**Calculated mean nearest-neighbour distance and density of crystals of space group C2 that contain platinum**

This table lists the mean nearest-neighbour distance and density of 10 crystals of space group C2 that contain platinum, calculated with PBEsol in GPAW 26.7.0. The mean atomic mass is taken from the formula rather than from the calculations.

```
crystal,mean nearest-neighbour distance (Å),density (g/cm³),mean atomic mass (u)
Li3AgPt2H4,1.830,8.56,52.29
LiAg3Pt2H4,1.791,10.84,72.47
V4Pd5Pt3,2.654,13.05,110.09
Pd5Pt3Mo4,2.706,14.17,125.10
Pd3Pt5Mo4,2.709,15.75,139.87
Ga3AuPt2,2.570,12.72,132.72
Pd7PtMo4,2.708,12.56,110.32
PdPtAs4,2.424,8.55,100.20
CuPt,2.639,15.97,129.31
Ga3Au2Pt,2.572,12.59,133.03
```

Pd3Pt5Mo4 comes out on top for mean nearest-neighbour distance with 2.709 Å, while LiAg3Pt2H4 sits at the bottom with 1.791 Å. Crystals with a higher density tend to have a larger mean nearest-neighbour distance as well. CuPt and Pd7PtMo4 go against the trend. With 15.97 g/cm³ against 12.56 g/cm³, CuPt has the higher density, yet its mean nearest-neighbour distance of 2.639 Å is smaller than the 2.708 Å of Pd7PtMo4. Compare Li3AgPt2H4 and PdPtAs4: almost the same density, at 8.56 g/cm³ and 8.55 g/cm³, but a mean nearest-neighbour distance of 1.830 Å against 2.424 Å.